# Work function and mean nearest-neighbour distance of films that contain ruthenium

Listed below are 7 films that contain ruthenium with their work function and mean nearest-neighbour distance, as calculated with r2SCAN in the unnamed plane-wave code.

<table>
<tr><th>crystal</th><th>crystal structure</th><th>film</th><th>work function (eV)</th><th>mean nearest-neighbour distance (Å)</th></tr>
<tr><td>NiRuSiSn(100)</td><td>Pmn2_1</td><td>3.7 Å</td><td>4.727</td><td>2.3509</td></tr>
<tr><td>NiRuSi2(100)</td><td>Pmn2_1</td><td>7.5 Å</td><td>4.666</td><td>2.2993</td></tr>
<tr><td>Ru2SiGe(100)</td><td>P2_1</td><td>4.8 Å</td><td>4.542</td><td>2.4137</td></tr>
<tr><td>Zn3Ru(100)</td><td>I4/mmm</td><td>5.6 Å</td><td>4.496</td><td>2.5738</td></tr>
<tr><td>TiNbCoRu(110)</td><td>–</td><td>9 Å, Co at the surface</td><td>4.127</td><td>2.5478</td></tr>
<tr><td>Ti4AlRu5(101)</td><td>P4/mmm</td><td>11.9 Å</td><td>3.544</td><td>2.5191</td></tr>
<tr><td>Zr2Nb6Ru(101)</td><td>–</td><td>9 Å, Zr at the surface</td><td>3.274</td><td>2.7241</td></tr>
</table>

The table showed a tendency for crystals of larger mean nearest-neighbour distance to have a smaller work function. Not every crystal followed this tendency. Zn3Ru(100), with a mean nearest-neighbour distance of 2.5738 Å, had a larger mean nearest-neighbour distance than Ti4AlRu5(101) (2.5191 Å), yet its work function of 4.496 eV was larger than the 3.544 eV of Ti4AlRu5(101).